Below, 11 crystals that contain silver are compared by their maximum zone-centre phonon frequency without LO shift, volume per atom and minimum optical phonon frequency, each calculated with MACE-MPA-0 as implemented in MACE.

| crystal | max. phonon at Γ, no LO shift (cm⁻¹) | volume per atom (Å³) | min. optical phonon at Γ (cm⁻¹) |
|---|---|---|---|
| AlAgPt2Mo12 (P2/m) | 291.02 | 15.7 | 38.92 |
| LiAgSO4 (P6_3) | 1122.67 | 13.4 | -104.61 |
| MnAg2Sn (Heusler) | 131.90 | 18.8 | 95.18 |
| Ag12Sn3Sb (Pmm2) | 130.15 | 19.6 | 35.73 |
| VAg3 (Cu3Au type) | 142.45 | 17.7 | 83.77 |
| Co3Ag3Sn2 (R3m) | 200.42 | 16.4 | 28.46 |
| Hf2Ag (I4/mmm) | 146.80 | 20.6 | 104.59 |
| Ti3Ag (Cu3Au type) | 191.59 | 17.1 | 134.96 |
| Co2CuAg (P4mm) | 225.06 | 13.1 | 91.04 |
| Ca6InAg (P-6m2) | 196.94 | 32.6 | -68.42 |
| AgAu (P4/mmm) | 138.02 | 18.0 | 87.20 |

Broadly, crystals with a higher maximum zone-centre phonon frequency without LO shift tend to have a smaller volume per atom. Still, there are departures from the trend, such as Ca6InAg and AgAu. Here Ca6InAg has the higher maximum zone-centre phonon frequency without LO shift, at 196.94 cm⁻¹ against 138.02 cm⁻¹, while its volume per atom is larger, at 32.6 Å³ against 18.0 Å³. With a maximum zone-centre phonon frequency without LO shift of 200.42 cm⁻¹ for Co3Ag3Sn2 and 196.94 cm⁻¹ for Ca6InAg, the two are almost alike in this respect, but their volume per atom is quite different: 16.4 Å³ against 32.6 Å³. Where the table lists a negative phonon frequency, this marks an imaginary mode, which means the structure in this form is not stable.